Below you'll find 7 crystals that contain indium with their maximum atomic spin moment and formation energy. These are calculated values. The method was PBEsol, run in VASP 6.6.1.

```
crystal       structure  max. spin moment of an atom (μB)  formation energy (eV/atom)
MnIn2O4          spinel                               4.4                      −1.564
CeIn3Hg2Rh        P-4m2                               0.6                      −0.349
Mn2GaInNi4         R-3m                               3.4                      −0.182
In2Co3Pd3Sn2       Pmm2                               1.1                      −0.123
EuIn2SiGe          P4mm                               6.6                      −0.094
LiIn3Fe6Sb3       P-6m2                               2.0                       0.024
InFe3Co4           Pmmm                               2.8                       0.057
```

The largest maximum atomic spin moment belongs to EuIn2SiGe, with 6.6 μB. The smallest belongs to CeIn3Hg2Rh, with 0.6 μB. There is no clear link between formation energy and maximum atomic spin moment among these crystals.